For this table we took 12 films that contain oxygen and ran PBEsol calculations in the unnamed plane-wave code to get their electron affinity and band gap.

\begin{tabular}{lrrrr}
\hline
crystal & crystal structure & film & electron affinity (eV) & band gap (eV) \\
\hline
PbO2(010) & Pbcn & 8.9 Å & 7.010 & 0.3 \\
BiVO4(100) & P4/nbm & 11.2 Å & 5.372 & 1.7 \\
NbVO5(010) & Cm & 9.2 Å & 5.017 & 1.7 \\
Zn3CdO4(11-20) & P3m1 & 6.6 Å & 4.863 & 1.1 \\
TaGaO4(110) & I4\_1/amd & 6.8 Å & 4.484 & 3.1 \\
AlAgO2(10-10) & P6\_3/mmc & 5.0 Å & 3.935 & 1.2 \\
ZrO2(100) & P2\_1/c & 15.2 Å & 3.859 & 3.4 \\
KSbO3(10-11) & R-3 & 4.5 Å & 3.159 & 2.5 \\
ZrGeO4(100) & C2/m & 5.6 Å & 3.052 & 3.5 \\
ThSiO4(110) & I4\_1/amd & 5.0 Å & 2.994 & 3.9 \\
La2ScInO6(010) & P2\_1/c & 8.8 Å & 2.931 & 2.8 \\
Sc2O3(100) & C2/m & 5.6 Å & 2.581 & 3.8 \\
\hline
\end{tabular}

When we lined up band gap against electron affinity, the crystals with a larger band gap mostly had a smaller electron affinity, though not in every case. One exception was BiVO4(100) against Zn3CdO4(11-20). BiVO4(100) had the larger band gap (1.7 eV against 1.1 eV), yet its electron affinity was larger, 5.372 eV against 4.863 eV. Looking down the electron affinity column, PbO2(010) came out on top with 7.010 eV, while Sc2O3(100) was at the other end with 2.581 eV.